The following shear modulus, density and transverse speed of sound values were obtained from UPET calculations with PET-MAD-S 1.6. The set comprised 16 crystals that contain tantalum.

```
crystal       structure  shear modulus (GPa)  density (g/cm³)  transverse speed of sound (km/s)
Ti3TaSi4             Pm               101.70             6.13                              4.07
TaNb3P4              C2                97.82             7.61                              3.59
Ti2TaGe6           C222                86.73             8.32                              3.23
Ta2SiGe2PbC2         P2                25.73             8.37                              1.75
TaNb2Ge6           C222               115.94             9.21                              3.55
TaNbVCN2           Amm2               148.10             9.27                              4.00
Ta2Nb2As3P           P1                94.97             9.77                              3.12
TaNbPN               P1               132.86             9.77                              3.69
TiTaMo4            Cmmm                89.11            10.47                              2.92
TaWSi2Ge2          Amm2               138.89            10.67                              3.61
TaWMo2As4          Pmm2               114.22            10.79                              3.25
TaNbC2            Fd-3m               129.86            11.02                              3.43
TaAlRu             Amm2                83.53            11.19                              2.73
Hf2TaC3            Immm               162.75            13.29                              3.50
Ta2W3MoN6          Amm2               128.86            14.63                              2.97
Ta2Mo              Fmmm                56.76            14.72                              1.96
```

As a rule, where the shear modulus was higher, the transverse speed of sound was higher too. The trend did not hold for Hf2TaC3 compared with Ti3TaSi4. Although Hf2TaC3 had the higher shear modulus (162.75 GPa versus 101.70 GPa), its transverse speed of sound (3.50 km/s) was lower than that of Ti3TaSi4 (4.07 km/s). Averaged over the 3 crystals that contain nitrogen, the shear modulus was 136.61 GPa. For the rest it was 99.85 GPa.